**Films with (110) faces: surface energy and mean nearest-neighbour distance**

The table lists surface energy and mean nearest-neighbour distance for 8 films with (110) faces, calculated with PBE in SIESTA 5.4.2.

<table>
<tr><th>crystal</th><th>crystal structure</th><th>film</th><th>surface energy (J/m²)</th><th>mean nearest-neighbour distance (Å)</th></tr>
<tr><td>NbCoPb(110)</td><td>half-Heusler</td><td>6.3 Å</td><td>1.859</td><td>2.5483</td></tr>
<tr><td>Na2Se(110)</td><td>antifluorite</td><td>4.8 Å</td><td>0.338</td><td>2.8613</td></tr>
<tr><td>MgRh(110)</td><td>CsCl type</td><td>8.8 Å</td><td>1.629</td><td>2.6855</td></tr>
<tr><td>Ir(110)</td><td>fcc</td><td>4.1 Å</td><td>3.253</td><td>2.5694</td></tr>
<tr><td>Ru(110)</td><td>fcc</td><td>9.4 Å</td><td>2.951</td><td>2.5969</td></tr>
<tr><td>Li2LuIn(110)</td><td>Heusler</td><td>4.8 Å</td><td>0.818</td><td>2.9892</td></tr>
<tr><td>AlCo(110)</td><td>CsCl type</td><td>8.0 Å</td><td>2.302</td><td>2.4455</td></tr>
<tr><td>In(110)</td><td>bcc</td><td>16.2 Å</td><td>0.354</td><td>3.2883</td></tr>
</table>

Where the mean nearest-neighbour distance is larger, the surface energy is mostly lower. Ir(110) departs from this. Its mean nearest-neighbour distance is larger than that of AlCo(110) (2.5694 Å against 2.4455 Å), yet its surface energy is higher (3.253 J/m² against 2.302 J/m²).

In(110) has the largest mean nearest-neighbour distance in the table, 3.2883 Å. The smallest mean nearest-neighbour distance, 2.4455 Å, belongs to AlCo(110). Similar mean nearest-neighbour distance does not mean similar surface energy: NbCoPb(110) and Ir(110) have 2.5483 Å and 2.5694 Å, but 1.859 J/m² and 3.253 J/m².